Table of bulk modulus and elastic constant C33 for a set of crystals of three elements

For 16 crystals of three elements, the bulk modulus and elastic constant C33 have been calculated with PET-OMat-S, using UPET. The results are collected in the table below. The mean atomic mass listed in the table is not a result of the calculations but follows directly from the chemical formula.

```
crystal            mean atomic mass (u)  bulk modulus (GPa)  C33 (GPa)
Ta2W4Mo (R-3m)                    170.5                 261        383
CoRhRu2 (P-6m2)                    91.0                 252        467
ZrVN2 (R-3m)                       42.5                 225        394
HfMoC (P3m1)                       95.5                 198        348
Hf3TiMo8 (P-4m2)                  112.6                 197        262
MgCo6Si6 (P6/mmm)                  42.0                 184        468
Zr5Si2C3 (R-3m)                    54.8                 154        271
Ti2AlW (P4/mmm)                    76.6                 139        201
YAlN2 (R3m)                        36.0                 127        282
NbMnFe4 (P-6m2)                    61.9                 106        224
V2SeS (P-6m2)                      53.2                 105        275
NbMnAs2 (P-3m1)                    74.4                 102        195
CaPd4O8 (R-3m)                     45.7                  80         88
In2Pd2Bi (P3m1)                   130.3                  76         93
HfGe2Sn (P-4m2)                   110.6                  53         72
Cu3SbTe4 (I-42m)                  102.8                  50         61
```

The table shows a tendency for elastic constant C33 and bulk modulus to increase together, though not without exceptions. MgCo6Si6 and Ta2W4Mo form an exception: the higher elastic constant C33 belongs to MgCo6Si6 (468 GPa, compared with 383 GPa), whereas its bulk modulus (184 GPa) is lower than that of Ta2W4Mo (261 GPa). Of the crystals in the table, Ta2W4Mo has the highest bulk modulus, at 261 GPa, and Cu3SbTe4 the lowest, at 50 GPa.